Computed band gap, ionisation energy and electron affinity for a set of films that contain fluorine

The table below lists the band gap, ionisation energy and electron affinity of 10 films that contain fluorine, all calculated with PBEsol in GPAW. The structures themselves come from an earlier relaxation with PBE, not from the method used for the properties.

| crystal | crystal structure | film | band gap (eV) | ionisation energy (eV) | electron affinity (eV) |
|---|---|---|---|---|---|
| BaF2(111) | fluorite | 7.2 Å | 6.08 | 7.235 | 1.152 |
| Na3HF2(001) | C2/m | 6.3 Å | 4.07 | 4.773 | 0.701 |
| CaF2(111) | – | 13 Å, F at the surface | 6.64 | 8.072 | 1.433 |
| SrAgSeF(100) | P4/nmm | 10.5 Å | 0.62 | 3.838 | 3.216 |
| NaYF4(11-20) | R-3m | 3.9 Å | 6.66 | 8.361 | 1.699 |
| SnF2(001) | P4_12_12 | 6.3 Å | 2.74 | 5.529 | 2.793 |
| LuF3(10-10) | P-3m1 | 13.4 Å | 6.60 | 8.692 | 2.096 |
| CdF2(111) | fluorite | 12.7 Å | 2.92 | 8.301 | 5.384 |
| PbF2(001) | Pnma | 11.5 Å | 4.22 | 6.356 | 2.139 |
| CaHF(110) | half-Heusler | 9.7 Å | 4.04 | 4.811 | 0.767 |

The band gap is largest for NaYF4(11-20) (6.66 eV) and smallest for SrAgSeF(100) (0.62 eV). A higher ionisation energy and a larger band gap tend to go together in these crystals, even if not every crystal fits the pattern. CdF2(111) and PbF2(001) are an example that does not fit. Although the ionisation energy of CdF2(111) is higher (8.301 eV, versus 6.356 eV for PbF2(001)), its band gap is smaller (2.92 eV, versus 4.22 eV). Another exception is found with SnF2(001) and Na3HF2(001). SnF2(001) has the higher ionisation energy of the two (5.529 eV against 4.773 eV), yet its band gap is smaller than that of Na3HF2(001) (2.74 eV against 4.07 eV). The ionisation energy of NaYF4(11-20), 8.361 eV, is close to the 8.301 eV of CdF2(111), but the two crystals are clearly apart in band gap, with 6.66 eV and 2.92 eV.